Table lists 12 crystals that contain oxygen with mean nearest-neighbour distance and density, calculated with rigid-ion Morse in LAMMPS 22 Jul 2025. Note on mean atomic mass: derived from the formula only.

```
crystal	structure	mean atomic mass (u)	mean nearest-neighbour distance (Å)	density (g/cm³)
Al2O3	Pbcn	20	1.8265	4.14
SnSiO4	Immm	35	1.8650	5.74
SiGeSn2O8	Imm2	39	1.8776	6.17
Ti3SiO8	R-3	25	1.9017	4.39
MgTiO3	R3m	24	1.9340	3.50
Mg2SnO4	Pbam	33	2.0197	4.91
CaSnO3	Pnma	41	2.1090	5.57
MgMnO2	C2/m	28	2.1570	4.52
Sr3Sn2O7	Cmcm	51	2.1644	5.90
Ba3ZrTi2O9	P4/mmm	50	2.1723	6.08
SrCaZrSnO6	P4mm	43	2.1954	5.24
BaSrZr2O6	Cmmm	50	2.2518	5.74
```

In most rows a higher density goes with a higher mean atomic mass. Exception: SiGeSn2O8 has the higher density (6.17 g/cm³ vs 5.74 g/cm³ for BaSrZr2O6), but its mean atomic mass is lower (39 u vs 50 u).

Although the atoms of BaSrZr2O6 are heavier than those of SiGeSn2O8, BaSrZr2O6 is less dense, because each atom takes up more room (14.6 Å³ against 10.4 Å³). SnSiO4 and SrCaZrSnO6 also go against the trend: SnSiO4 has the higher density (5.74 g/cm³ vs. 5.24 g/cm³), but its mean atomic mass is lower (35 u vs. 43 u). SrCaZrSnO6 is the less dense of the two even though its atoms are heavier. The reason is space: the volume per atom is 13.7 Å³ for SrCaZrSnO6, against 10.2 Å³ for SnSiO4. Mean density: 4.31 g/cm³ for the 3 crystals that contain magnesium, 5.44 g/cm³ for the others. Range of density: from 3.50 g/cm³ for MgTiO3 to 6.17 g/cm³ for SiGeSn2O8.